We calculate the outward shift of the neighbours and maximum shift of a host atom of 12 point defects in crystals that contain oxygen with PET-OMat-S, using UPET 0.3.1, and collect the results in the table below.

| crystal | crystal structure | defect | mean outward shift of neighbours (Å) | max. shift of a host atom (Å) |
|---|---|---|---|---|
| TiVO3 | R3c | Ti-on-V antisite, cell of 40 atoms | -0.1 | 0.127 |
| Mg3Zn2O5 | I4/mmm | Zn vacancy, cell of 49 atoms | 0.1 | 0.163 |
| NbVO5 | Cc | V vacancy, cell of 27 atoms | -0.3 | 1.376 |
| Hf2SiSnO8 | I-4m2 | Sn vacancy, cell of 47 atoms | 0.1 | 0.238 |
| Hf2NbVO8 | Cmm2 | Nb-on-Hf antisite (site 1 of 2), cell of 24 atoms | -0.1 | 0.074 |
| Zr3HfO8 | P-4m2 | Zr vacancy (site 1 of 2), cell of 47 atoms | 0.2 | 0.199 |
| Mg2GeSnO6 | R3 | Sn-on-Ge antisite, cell of 40 atoms | 0.1 | 0.165 |
| TaAlO4 | I4_1md | Ta-on-Al antisite, cell of 36 atoms | 0.1 | 0.140 |
| WMoO6 | P2_1 | Mo-on-W antisite (site 2 of 2), cell of 32 atoms | 0.0 | 0.253 |
| HfTiPb2O6 | Pmm2 | Ti-on-Pb antisite, cell of 30 atoms | -0.1 | 0.722 |
| Zn5CoO6 | Cm | Zn vacancy (site 2 of 5), cell of 35 atoms | 0.3 | 0.668 |
| Y2Zr2O7 | Fd-3m | Zr vacancy, cell of 43 atoms | 0.1 | 0.252 |

The maximum shift of a host atom ranges from 0.074 Å for the Nb-on-Hf antisite in Hf2NbVO8 to 1.376 Å for the V vacancy in NbVO5. We find no clear connection between the outward shift of the neighbours and the maximum shift of a host atom of these crystals.